Calculated minimum direct gap, ionisation energy and electron affinity of films with (11-20) faces that contain carbon

Each row is one of 9 films with (11-20) faces that contain carbon, and the columns give its minimum direct gap, ionisation energy and electron affinity as calculated with PBEsol using SIESTA. The structures used here come from an earlier relaxation with PBE, a different method.

\begin{tabular}{lrrrrr}
\hline
crystal & crystal structure & film & minimum direct gap (eV) & ionisation energy (eV) & electron affinity (eV) \\
\hline
SiSnC2(11-20) & P3m1 & 6.7 Å & 0.942 & 5.0 & 4.27 \\
Si6SnC(11-20) & R3m & 3.8 Å & 0.574 & 4.6 & 4.42 \\
LiBC(11-20) & P6\_3/mmc & 5.5 Å & 0.756 & 4.1 & 3.38 \\
Si5C(11-20) & P3m1 & 3.6 Å & 0.744 & 4.9 & 4.34 \\
Ge3C(11-20) & P6\_3mc & 9.1 Å & 0.206 & 4.3 & 4.12 \\
ZrSiC2(11-20) & R3m & 8.3 Å & 0.764 & 3.4 & 2.72 \\
Sc2CS(11-20) & P3m1 & 5.7 Å & 1.125 & 3.3 & 2.18 \\
Si6GeC(11-20) & P3m1 & 7.4 Å & 0.590 & 4.9 & 4.35 \\
SnGeSiC(11-20) & R3m & 3.8 Å & 0.914 & 4.8 & 4.01 \\
\hline
\end{tabular}

Where the electron affinity is larger, the ionisation energy is usually higher too. SiSnC2(11-20) and Si6SnC(11-20) break the rule: Si6SnC(11-20) has a larger electron affinity (4.42 eV against 4.27 eV) and still a lower ionisation energy (4.6 eV against 5.0 eV). Start with the extremes: the ionisation energy is highest for SiSnC2(11-20), at 5.0 eV, and lowest for Sc2CS(11-20), at 3.3 eV.